Table of distance to the site's neighbours and change in volume per atom for point defects in crystals that contain cadmium

For 10 point defects in crystals that contain cadmium, the table gives the distance to the site's neighbours and change in volume per atom as calculated with r2SCAN in VASP.

| crystal | crystal structure | defect | mean distance to neighbours (Å) | change in volume (%) |
|---|---|---|---|---|
| ZnCd2Hg3Se6 | Cm | 16.7% Cl | 3.051 | 8.961 |
| CdAs2 | I4_122 | 25% Bi | 2.880 | 7.251 |
| MgCdHg2Se4 | Pmm2 | Bi-doped, cell of 32 atoms | 2.815 | 1.686 |
| CdSnP2 | I-42d | Bi-doped, cell of 32 atoms | 2.688 | 1.462 |
| CdHgTeSe | P3m1 | In-doped, cell of 36 atoms | 2.759 | 0.779 |
| ZnCd3Te4 | P-43m | Au-doped, cell of 32 atoms | 2.733 | 0.225 |
| ZnCdO2 | P3m1 | 11.1% In | 2.065 | -0.188 |
| BeCdHgSe3 | P3m1 | Ga-doped, cell of 24 atoms | 2.467 | -0.638 |
| CdSe | zinc blende | Ag-doped, cell of 32 atoms | 2.621 | -0.664 |
| Cd2HgTe2Se | P3m1 | Ag-doped, cell of 24 atoms | 2.716 | -1.168 |

- The distance to the site's neighbours of ZnCd2Hg3Se6 with 16.7% Cl, 3.051 Å, is the largest in the table, and that of ZnCdO2 with 11.1% In, 2.065 Å, is the smallest.
- The change in volume per atom and the distance to the site's neighbours tend to increase together across the table.
- A counterexample is ZnCdO2 with 11.1% In, whose change in volume per atom of -0.188 % is larger than the -1.168 % of Ag-doped Cd2HgTe2Se, while its distance to the site's neighbours, 2.065 Å, is smaller than the 2.716 Å found for Ag-doped Cd2HgTe2Se.